# A table of point defects in crystals that contain phosphorus and their change in volume per atom, distance to the site's neighbours and maximum gap near the Fermi level

We calculated the change in volume per atom, distance to the site's neighbours and maximum gap near the Fermi level for 13 point defects in crystals that contain phosphorus with PBEsol in the unnamed plane-wave code, and the results are listed below.

| crystal | crystal structure | defect | change in volume (%) | mean distance to neighbours (Å) | max. gap near the Fermi level (eV) |
|---|---|---|---|---|---|
| Al4Ga2As3P3 | P3m1 | Mg-doped, cell of 48 atoms | 0.64 | 2.4810 | 1.131 |
| Al2In3As2P3 | R3m | 16.7% Te | 1.86 | 2.7836 | 0.487 |
| Al2Ga4AsP5 | Pmm2 | 25% Cd | 3.23 | 2.5389 | 0.988 |
| Al5GaAs2P4 | P3m1 | 5% Zn | −0.21 | 2.3984 | 0.881 |
| CdP2 | Pna2_1 | Au-doped, cell of 24 atoms | −1.69 | 2.4404 | 1.253 |
| B3Sb2P | P3m1 | S-doped, +1% biaxial strain in the (0001) plane, cell of 24 atoms | −2.36 | 2.0413 | 0.318 |
| Ga2AsP | P-4m2 | Si-doped, cell of 32 atoms | −0.26 | 2.3676 | 0.980 |
| Ga5In2P7 | Imm2 | 10% Hg | 1.27 | 2.4892 | 0.829 |
| AlGaInP3 | C222_1 | Zn-doped, cell of 24 atoms | −0.34 | 2.3543 | 1.411 |
| MgSnAsP | I2_12_12_1 | Ca-doped, cell of 40 atoms | 1.40 | 2.7803 | 0.874 |
| AlGa5As3P3 | Pm | Te-doped, cell of 24 atoms | 2.95 | 2.6711 | 0.914 |
| Al2Ga2As3P | P-4m2 | C-doped, cell of 32 atoms | −3.48 | 2.0082 | 0.888 |
| Al4As3P | Amm2 | 16.7% C | −7.98 | 2.0185 | 0.742 |

There is a tendency here: a larger change in volume per atom usually goes along with a larger distance to the site's neighbours. Al2Ga4AsP5 with 25% Cd and Al2In3As2P3 with 16.7% Te go against this. With 3.23 %, Al2Ga4AsP5 with 25% Cd has the larger change in volume per atom (for Al2In3As2P3 with 16.7% Te it is 1.86 %), but the distance to the site's neighbours of Al2Ga4AsP5 with 25% Cd, 2.5389 Å, is smaller than that of Al2In3As2P3 with 16.7% Te, 2.7836 Å.